For 15 crystals that contain silver we tabulate the formation energies. These are computed results, obtained with PBEsol using Quantum ESPRESSO. Bear in mind that the mean atomic mass is a property of the formula alone and not an output of the calculations.

| crystal | formation energy (eV/atom) | mean atomic mass (u) |
|---|---|---|
| AgMo (P4/nmm) | 0.416 | 102 |
| InAg (Fd-3m) | 0.089 | 111 |
| NbAg5Sn2 (Pmm2) | 0.082 | 109 |
| NiCuAg4Sn2 (P-4m2) | -0.023 | 99 |
| AlAg (WC type) | -0.078 | 67 |
| Al2CuAg (P-6m2) | -0.083 | 56 |
| ZnGaAgPt (F-43m) | -0.157 | 110 |
| CaZn2Ag (Heusler) | -0.158 | 70 |
| TaAgS3 (Pnma) | -0.680 | 77 |
| KAgH2O2 (Pma2) | -0.916 | 30 |
| LiAgOs2O6 (R32) | -1.002 | 59 |
| Zn3AgSbO6 (R-3c) | -1.086 | 47 |
| NaAg3F4 (Pm-3m) | -1.295 | 53 |
| LiAgF2 (R-3m) | -1.935 | 38 |
| LaAgO2 (R-3m) | -2.206 | 70 |

For the formation energy, the extremes are AgMo (0.416 eV/atom) and LaAgO2 (-2.206 eV/atom), the former being the highest and the latter the lowest. There is a tendency, rather than a strict rule, for a higher mean atomic mass to accompany a higher formation energy. One case running against this is LaAgO2, whose mean atomic mass (70 u) exceeds that of KAgH2O2 (30 u) while its formation energy (-2.206 eV/atom) is lower than that of KAgH2O2 (-0.916 eV/atom).